## Table of maximum shift of a host atom and maximum gap near the Fermi level for point defects in crystals that contain gallium

The table holds maximum shift of a host atom and maximum gap near the Fermi level for 7 point defects in crystals that contain gallium. The values come from PBEsol calculations run in GPAW.

```
crystal    crystal structure                                                defect  max. shift of a host atom (Å)  max. gap near the Fermi level (eV)
GaAs             zinc blende                          Ga vacancy, cell of 53 atoms                           0.26                                0.32
AlGa2As3                  Cm            Al vacancy (site 1 of 2), cell of 23 atoms                           0.28                                0.48
Al4GaAs5                Imm2                     Al interstitial, cell of 31 atoms                           0.37                                0.51
AlGaInAs3               Imm2  As vacancy (next to 2 Al and 2 Ga), cell of 29 atoms                           0.58                                0.70
AlGaIn2S6                 R3     Al-on-In antisite (site 2 of 2), cell of 30 atoms                           0.16                                0.93
GaAl3As4                Amm2                      F interstitial, cell of 33 atoms                           0.33                                1.11
NaGaSe2               I4/mcm                          Se vacancy, cell of 31 atoms                           0.30                                1.24
```

The largest maximum shift of a host atom in the table belongs to the As vacancy in AlGaInAs3 (0.58 Å), the smallest to the Al-on-In antisite in AlGaIn2S6 (0.16 Å). In this table, maximum shift of a host atom and maximum gap near the Fermi level show no clear relation.